Using VASP with mBJ, we calculated the effective electron masses of 8 crystals that contain sulfur. The table summarizes the values. The calculations were performed on crystal structures previously relaxed with r2SCAN+D3(BJ). The mean atomic mass in the table is not a result of the calculations. It follows directly from the formula.

```
crystal      structure  mean atomic mass (u)  electron mass (mₑ)
Al4Se3S           P3m1                 47.11                 0.7
HgS               Pnma                116.33                 0.6
Hg2SeS          P2_1/m                128.05                 0.6
Al8Te2Se3S3         Cm                 50.26                 0.5
Hg2SO4            P2/c                 71.03                 0.5
Hg4TeSO8            P2                 77.86                 0.4
In2Se2S          P-3m1                 83.93                 0.4
In8Te2Se3S3         Cm                 94.18                 0.2
```

Of the crystals in the table, Al4Se3S has the largest effective electron mass, at 0.7 mₑ, and In8Te2Se3S3 has the smallest, at 0.2 mₑ. Knowing the mean atomic mass of a crystal in this table says little about its effective electron mass. Averaged over the 3 crystals that contain tellurium, the effective electron mass is 0.4 mₑ, compared with 0.6 mₑ for the rest.